This table collects our r2SCAN results for the maximum gap near the Fermi level, distance to the site's neighbours and change in volume per atom of 9 point defects in crystals that contain phosphorus. We run all calculations in VASP.

| crystal | crystal structure | defect | max. gap near the Fermi level (eV) | mean distance to neighbours (Å) | change in volume (%) |
|---|---|---|---|---|---|
| ScPO4 | I4_1/amd | Si-doped, cell of 36 atoms | 4.90 | 1.6174 | 0.964 |
| P3N5 | Imm2 | 16.7% Si | 3.22 | 1.6861 | 1.928 |
| Al3AsP2 | Imm2 | 11.1% S | 1.76 | 2.4563 | -0.733 |
| AlGaAsP | Pmm2 | 12.5% Se | 1.53 | 2.5501 | 1.123 |
| BP | wurtzite | 2.78% Sn | 1.14 | 2.3315 | 2.584 |
| Al4Sb2AsP | R3m | Zn-doped, cell of 32 atoms | 1.03 | 2.4825 | -0.477 |
| AlGa5As4P2 | Pmm2 | Ge-doped, cell of 24 atoms | 0.88 | 2.4575 | 0.652 |
| Ga5In2P7 | Imm2 | 20% Hg | 0.83 | 2.5229 | 2.958 |
| Ga2AsP | P-4m2 | 25% Hg | 0.44 | 2.5886 | 5.054 |

Of all entries, Si-doped ScPO4 shows the largest maximum gap near the Fermi level (4.90 eV) and Ga2AsP with 25% Hg the smallest maximum gap near the Fermi level (0.44 eV). Crystals with a larger distance to the site's neighbours mostly have a smaller maximum gap near the Fermi level. AlGaAsP with 12.5% Se and Ge-doped AlGa5As4P2 go against this tendency. The distance to the site's neighbours of AlGaAsP with 12.5% Se is larger (2.5501 Å against 2.4575 Å), yet its maximum gap near the Fermi level is larger (1.53 eV against 0.88 eV).